For 15 crystals of three elements, the minimum optical phonon frequency, longitudinal speed of sound and Debye temperature listed here were obtained from calculations with PBE, carried out in VASP.

| crystal | structure | min. optical phonon at Γ (cm⁻¹) | longitudinal speed of sound (km/s) | elastic Debye temperature (K) |
|---|---|---|---|---|
| CsBaI3 | cubic perovskite | −26.0 | 2.2 | 94.89 |
| CsK3Cl4 | R-3m | 43.0 | 3.4 | 192.11 |
| Cu4SeS | Amm2 | 52.3 | 3.5 | 229.99 |
| Y2ZnPt | P4/mmm | 81.3 | 3.9 | 249.48 |
| Ga2CdS4 | I-4 | 79.2 | 4.2 | 273.62 |
| Al3InSb4 | P-43m | 51.8 | 4.3 | 253.39 |
| Co2PdPt | Pmmm | 87.7 | 5.0 | 377.58 |
| Al4SbAs3 | R3m | 48.2 | 5.4 | 350.36 |
| KNiF3 | cubic perovskite | 127.6 | 5.7 | 429.33 |
| Al3BAs4 | P-43m | 104.4 | 6.1 | 424.51 |
| Al5As4P | Imm2 | 77.5 | 6.1 | 407.21 |
| Si4GeSn | Imm2 | 77.3 | 6.1 | 427.15 |
| VNi2Si | Pmm2 | 119.2 | 6.3 | 425.22 |
| Hf2TiC3 | P-3m1 | 120.2 | 6.8 | 598.33 |
| Sc4InN5 | I4/m | 160.7 | 8.4 | 732.83 |

At the upper end of the range in minimum optical phonon frequency stands Sc4InN5, with 160.7 cm⁻¹. At the lower end stands CsBaI3, with −26.0 cm⁻¹. In general, a higher Debye temperature is accompanied by a higher minimum optical phonon frequency, though the relation is not strict. Compare Si4GeSn and Co2PdPt: the Debye temperature is higher for Si4GeSn (427.15 K against 377.58 K), whereas the minimum optical phonon frequency of Si4GeSn is lower (77.3 cm⁻¹ against 87.7 cm⁻¹). This does not follow the tendency. Negative values in the phonon table are to be read as imaginary frequencies, and their presence shows that the structure, in this form, is not stable.